# Results for crystals of two elements: mean nearest-neighbour distance and density

This table holds calculated mean nearest-neighbour distance and density for 18 crystals of two elements. The calculations used r2SCAN-L and were run in VASP 6.6.1. Mean atomic mass comes from the chemical formula, not from the calculations.

```
crystal           mean atomic mass (u)  mean nearest-neighbour distance (Å)  density (g/cm³)
TaAg4 (I4/m)                       122                                 2.87            11.64
NbW (Cmmm)                         138                                 2.80            13.58
GaSe (rock salt)                    74                                 2.75             5.92
Rh7Sn (Fm-3m)                      105                                 2.75            11.86
CuPt3 (Cmmm)                       162                                 2.74            18.14
TiRh (P4/mmm)                       75                                 2.70             8.39
WSi2 (I4/mmm)                       80                                 2.59             9.82
ZnS (rock salt)                     49                                 2.54             4.95
Al2Cu (I4/mcm)                      39                                 2.51             4.51
VGe (P2_13)                         62                                 2.45             7.16
TiS2 (Fd-3m)                        37                                 2.42             3.18
Hf2C (CdI2 type)                   123                                 2.28            12.46
MoP2 (Cmc2_1)                       53                                 2.27             5.85
Cr2B (I4/mcm)                       38                                 2.16             6.88
Cr2C (I4/mcm)                       39                                 2.12             7.19
TiO (P-62m)                         32                                 2.01             5.13
SiC (P-3m1)                         20                                 1.83             3.13
SiO2 (P6_322)                       20                                 1.61             2.14
```

Crystals with a higher density mostly have a higher mean atomic mass as well. Cr2B and ZnS go against this tendency. Cr2B has the higher density of the two (6.88 g/cm³ against 4.95 g/cm³). Yet its mean atomic mass is lower: 38 u against 49 u.

The volume per atom of ZnS is 16.360 Å³, against 9.233 Å³ for Cr2B. This explains why ZnS is less dense despite its heavier atoms. Density is mean atomic mass over volume per atom. Of all crystals listed, CuPt3 has the highest density (18.14 g/cm³) and SiO2 the lowest (2.14 g/cm³).